# Density, volume per atom and band gap of crystals of space group P4/mmm that contain bromine

Calculated density, volume per atom and band gap for 8 crystals of space group P4/mmm that contain bromine. Method PBEsol, program VASP.

\begin{tabular}{lrrr}
\hline
crystal & density (g/cm³) & volume per atom (Å³) & band gap (eV) \\
\hline
SrLi4Se2Br2 & 3.20 & 25.0 & 2.56 \\
Cs3RbIBrCl2 & 3.47 & 45.5 & 4.12 \\
Ca2SnPBr3 & 3.90 & 28.6 & 0.00 \\
Li2IBr & 3.99 & 23.0 & 4.40 \\
Rb2AgBiBr6 & 4.51 & 35.6 & 0.00 \\
Ag2PdBr4 & 6.13 & 24.8 & 0.18 \\
CuAgBr2 & 6.61 & 20.8 & 0.00 \\
NdBi2BrO4 & 8.41 & 17.4 & 0.00 \\
\hline
\end{tabular}

Range of volume per atom: from 17.4 Å³ for NdBi2BrO4 to 45.5 Å³ for Cs3RbIBrCl2. In most rows a higher density goes with a smaller volume per atom. Rb2AgBiBr6 vs SrLi4Se2Br2: the density of Rb2AgBiBr6 is higher (4.51 g/cm³ vs 3.20 g/cm³), its volume per atom larger (35.6 Å³ vs 25.0 Å³). Contrary to the trend. Although Rb2AgBiBr6 has more volume per atom than SrLi4Se2Br2, it is denser, because its atoms are heavier on average (96.7 u against 48.1 u).